This table covers 13 crystals of space group C2. It shows band gap, effective electron mass and effective hole mass. These were computed with r2SCAN, using VASP 6.6.1. These calculations start from structures relaxed with PBE. Unlike the other columns, the mean atomic mass is not computed. The formula gives it.

```
crystal        band gap (eV)  electron mass (mₑ)  hole mass (mₑ)  mean atomic mass (u)
LuScSi2O7               5.23                2.22            3.14                 35.28
BiSbS3                  1.53                0.60            1.03                 85.38
ScInSi2O7               4.09                0.53            2.43                 29.81
SiGe3O8                 4.22                0.51            2.93                 31.16
Na2AlInSi4O12           4.93                0.45            2.68                 24.61
ScInGe2O7               3.35                0.38            1.60                 37.91
CdSi2SnO7               3.19                0.37            1.82                 36.30
Al4N3F3                 3.49                0.36            2.04                 20.69
SiGe7Sn2C10             1.68                0.34            0.35                 44.70
BiSbTe3                 0.52                0.33            0.44                142.71
BiSbSe3                 0.97                0.32            0.63                113.53
GaAgSeS                 0.90                0.12            0.35                 72.16
Al2Ga2As3N              0.73                0.11            0.20                 54.02
```

There is a tendency here. A larger effective hole mass mostly means a larger band gap. The tendency does not hold for BiSbSe3 and SiGe7Sn2C10. The effective hole mass is 0.63 mₑ for BiSbSe3 and 0.35 mₑ for SiGe7Sn2C10. The band gap is 0.97 eV for BiSbSe3 and 1.68 eV for SiGe7Sn2C10, so smaller for BiSbSe3. LuScSi2O7 has the largest band gap, at 5.23 eV. BiSbTe3 has the smallest, at 0.52 eV. Now a series with one element going down a group: BiSbS3 1.53 eV, BiSbSe3 0.97 eV, BiSbTe3 0.52 eV. The band gap falls at each step. The mean band gap is 4.17 eV for the 6 crystals that contain oxygen, and 1.40 eV for the others.